A table of net spin moment per atom and density of states near the Fermi level for films that contain nickel

Using VASP with PBE, we obtained the net spin moment per atom and density of states near the Fermi level of 10 films that contain nickel, listed below.

\begin{tabular}{lrrrr}
\hline
crystal & crystal structure & film & net moment per atom (μB) & DOS within 0.2 eV of the Fermi level (states/eV per atom) \\
\hline
FeNiB2(100) & I-4m2 & 7.4 Å & 0.33 & 0.57 \\
NiO(001) & rock salt & 12.6 Å & 0.81 & 0.76 \\
InNi2(001) & – & 7 Å, Ni at the surface & 0.17 & 1.03 \\
Fe3Ni2(001) & C2/m & 5.5 Å & 1.94 & 1.09 \\
Ni3Pt2Si(110) & – & 12 Å, Si at the surface & 0.17 & 1.13 \\
Fe2CoNi(100) & I-4m2 & 5.3 Å & 2.01 & 1.14 \\
CoNiCu(11-20) & P3m1 & 5.0 Å & 0.82 & 1.19 \\
CoNiPt(001) & P2/m & 12.8 Å & 0.98 & 1.26 \\
Ni3Pd2(001) & C2/m & 10.9 Å & 0.58 & 1.58 \\
NiPdPt2(110) & Pmmm & 6.7 Å & 0.48 & 1.77 \\
\hline
\end{tabular}

The net spin moment per atom does not follow the density of states near the Fermi level in any obvious way here.